Each of the 14 films that contain arsenic in the table has its ionisation energy, minimum direct gap and electron affinity listed, as calculated with SCAN in VASP. All structures used here come from a prior relaxation with PBE.

| crystal | crystal structure | film | ionisation energy (eV) | minimum direct gap (eV) | electron affinity (eV) |
|---|---|---|---|---|---|
| Al2AsP(11-20) | R3m | 6.0 Å | 5.667 | 0.5 | 5.1 |
| Al2Ga3As3P2(11-20) | R3m | 6.0 Å | 5.493 | 0.7 | 4.9 |
| Al2BAs3(11-20) | P3m1 | 7.7 Å | 5.419 | 1.2 | 4.3 |
| Al2In3As4P(11-20) | R3m | 8.4 Å | 5.357 | 1.4 | 3.9 |
| AlInSbAs(11-20) | R3m | 4.4 Å | 5.341 | 1.8 | 3.7 |
| AlGa2As3(11-20) | P3m1 | 10.2 Å | 5.273 | 1.3 | 4.2 |
| GaIn4As5(100) | Imm2 | 8.6 Å | 5.110 | 1.0 | 4.1 |
| InAs(110) | zinc blende | 8.8 Å | 5.100 | 1.0 | 4.1 |
| GaAs(110) | zinc blende | 12.2 Å | 5.098 | 1.0 | 4.1 |
| GaInSbAs(11-20) | P3m1 | 8.7 Å | 5.057 | 1.1 | 4.0 |
| Ga5Sb2As3(010) | Cm | 6.3 Å | 4.996 | 0.7 | 4.6 |
| Ga2In3Sb2As3(11-20) | R3m | 8.8 Å | 4.946 | 0.9 | 4.1 |
| ZnAs(010) | Pbca | 11.0 Å | 4.942 | 1.3 | 4.0 |
| In2SbAs(110) | – | 9 Å, As at the surface | 4.875 | 0.6 | 4.2 |

No crystal here exceeds the minimum direct gap of AlInSbAs(11-20), which is 1.8 eV, and none falls below that of Al2AsP(11-20), which is 0.5 eV. There is a tendency for the electron affinity to be smaller in crystals whose minimum direct gap is larger. Al2BAs3(11-20) and Ga2In3Sb2As3(11-20) go against this. The minimum direct gap is 1.2 eV for Al2BAs3(11-20) and 0.9 eV for Ga2In3Sb2As3(11-20), while the electron affinity is 4.3 eV for Al2BAs3(11-20) and 4.1 eV for Ga2In3Sb2As3(11-20), so Al2BAs3(11-20) has the larger electron affinity despite its larger minimum direct gap. Likewise, AlGa2As3(11-20) has a larger minimum direct gap than GaIn4As5(100) (1.3 eV and 1.0 eV), but the electron affinity of AlGa2As3(11-20) is larger, at 4.2 eV for AlGa2As3(11-20) against 4.1 eV for GaIn4As5(100).